The table below lists the density of states near the Fermi level and maximum atomic spin moment of 8 films that contain vanadium. All values were calculated with r2SCAN in VASP. The crystal structures used here had been relaxed beforehand with PBE.

```
crystal          crystal structure                     film  DOS within 0.2 eV of the Fermi level (states/eV per atom)  max. spin moment of an atom (μB)
VO2(001)                    rutile                    7.1 Å                                                       0.34                              1.06
TiV3Co3Si2(110)                  –  12 Å, Ti at the surface                                                       0.35                              1.14
TiVO4(010)                    Cmmm                    9.9 Å                                                       0.26                              1.42
VSi2(0001)                  P6_422                   10.6 Å                                                       0.41                              1.45
VPt3(111)               Cu3Au type                    4.5 Å                                                       1.14                              1.64
VNi2(010)                     Immm                    5.3 Å                                                       1.06                              1.73
V3GaCo3Si2(110)                  –  12 Å, Ga at the surface                                                       0.36                              1.73
VNi2S2(10-11)                    –    8 Å, V at the surface                                                       0.58                              2.16
```

- Of all entries, VPt3(111) shows the highest density of states near the Fermi level, at 1.14 states/eV per atom, while TiVO4(010) shows the lowest density of states near the Fermi level, at 0.26 states/eV per atom.
- Looking down the table, one sees that the density of states near the Fermi level mostly follows the maximum atomic spin moment: crystals with a larger maximum atomic spin moment usually have a higher density of states near the Fermi level.
- The trend does not hold for VNi2S2(10-11) and VPt3(111). Although VNi2S2(10-11) has the larger maximum atomic spin moment of the two (2.16 μB against 1.64 μB), its density of states near the Fermi level is lower than that of VPt3(111) (0.58 states/eV per atom against 1.14 states/eV per atom).
- Averaged over the 3 crystals that contain silicon, the density of states near the Fermi level is 0.37 states/eV per atom. For the others, the mean is 0.68 states/eV per atom.